Volume per atom, density and formation energy calculated for crystals that contain sodium

For 12 crystals that contain sodium we have calculated the volume per atom, density and formation energy with SevenNet-l3i5, using SevenNet, and the results are collected in the following table. The mean atomic mass in the table is not a result of the calculations. It follows directly from the formula.

| crystal | structure | volume per atom (Å³) | mean atomic mass (u) | density (g/cm³) | formation energy (eV/atom) |
|---|---|---|---|---|---|
| NaLi2F3 | P2/m | 10.132 | 15.64 | 2.56 | −2.85 |
| Na3Li2F5 | R-3m | 11.139 | 17.78 | 2.65 | −2.81 |
| Na2HCl | R-3m | 19.440 | 20.61 | 1.76 | −0.96 |
| NaTi2O3 | P-3m1 | 10.401 | 27.79 | 4.44 | −2.45 |
| KNa2AsO4 | I-42m | 15.840 | 28.00 | 2.94 | −1.73 |
| Na4MgCdCl8 | P2/m | 23.823 | 36.59 | 2.55 | −1.70 |
| Na6ZnSn2 | C2/m | 29.058 | 48.97 | 2.80 | −0.19 |
| NaFeAs | P4/nmm | 17.770 | 51.25 | 4.79 | −0.32 |
| NaSnS2 | Imma | 22.415 | 51.45 | 3.81 | −0.72 |
| NaNbBi2O6 | P4mm | 15.237 | 62.98 | 6.86 | −1.68 |
| NaLaPb2O6 | P4/mmm | 15.495 | 67.23 | 7.20 | −1.54 |
| NaLiGa2Te4 | I-4 | 33.231 | 84.97 | 4.25 | −0.60 |

The highest formation energy in the table belongs to Na6ZnSn2 (−0.19 eV/atom), the lowest to NaLi2F3 (−2.85 eV/atom). A higher formation energy mostly goes together with a larger volume per atom in this table, although some crystals depart from this. NaFeAs is an exception: its formation energy is higher than that of Na4MgCdCl8 (−0.32 eV/atom against −1.70 eV/atom), yet its volume per atom is smaller, 17.770 Å³ against 23.823 Å³. NaNbBi2O6 and KNa2AsO4 also do not follow the tendency. With −1.68 eV/atom, the formation energy of NaNbBi2O6 is higher than the −1.73 eV/atom of KNa2AsO4, while the volume per atom of NaNbBi2O6, 15.237 Å³, is smaller than that of KNa2AsO4, 15.840 Å³. Taking the 3 crystals that contain lithium on their own, we find a mean formation energy of −2.09 eV/atom. For the remaining crystals the mean is −1.25 eV/atom.

It should be kept in mind that such calculations say nothing about whether each of these crystals can actually be made. Some of them exist only on paper.